For 7 crystals of space group P312 that contain oxygen, the band gaps listed here were calculated with HSE06, using VASP. All structures had first been relaxed with PBE. Only the mean atomic mass was not calculated, since it follows directly from the formula.

```
crystal    band gap (eV)  mean atomic mass (u)
LaTiSbO6            4.42                 44.95
PbSbAsO6            3.20                 55.54
LaTiBiO6            2.99                 54.64
LiNiClO6            2.82                 21.90
LiPtClO6            2.53                 37.05
ScInCu2O4           2.49                 43.86
HgSbAsO6            1.89                 54.81
```

At the top of the range in band gap stands LaTiSbO6 with 4.42 eV, while HgSbAsO6, with 1.89 eV, sits at the bottom. Here the band gap and the mean atomic mass appear to vary independently of each other.